# Calculated values: defect formation energy and density of states near the Fermi level of titanium vacancies

This table gives calculated defect formation energy and density of states near the Fermi level for 10 titanium vacancies. The calculations used PBE and were run in VASP.

| crystal | crystal structure | defect | defect formation energy (eV) | DOS within 0.4 eV of the Fermi level (states/eV per atom) |
|---|---|---|---|---|
| Ba2TiNbO6 | P4/mmm | Ti vacancy, cell of 39 atoms | 4.56 | 0.002 |
| TiBe12 | I4/mmm | Ti vacancy, cell of 51 atoms | 2.32 | 0.207 |
| TiTaWC3 | Amm2 | Ti vacancy (site 1 of 2), cell of 23 atoms | 4.71 | 0.295 |
| ScTi3N4 | Pm-3m | Ti vacancy, cell of 31 atoms | 3.62 | 0.322 |
| HfTi3CN3 | P4/mmm | Ti vacancy (next to 6 N), cell of 31 atoms | 3.11 | 0.339 |
| ZrTiAl2Sb2 | F222 | Ti vacancy, cell of 35 atoms | 2.31 | 0.539 |
| Ti4Si3Ge | Cmmm | Ti vacancy (site 2 of 5), cell of 31 atoms | 1.39 | 0.666 |
| TiVSi2 | Pmmm | Ti vacancy, cell of 31 atoms | 2.08 | 0.725 |
| Ti3Hg | Pm-3n | Ti vacancy, cell of 31 atoms | 2.36 | 1.257 |
| Ti6AgAu | Fm-3m | Ti vacancy, cell of 31 atoms | 1.79 | 1.611 |

A higher defect formation energy tends to go with a lower density of states near the Fermi level, although the relation is not strict. Compared with the Ti vacancy in TiBe12, the Ti vacancy in ScTi3N4 has a higher defect formation energy (3.62 eV versus 2.32 eV) but a higher density of states near the Fermi level (0.322 states/eV per atom versus 0.207 states/eV per atom), contrary to the general pattern.

Defect energies here are for neutral defects, with atoms exchanged with the pure elements.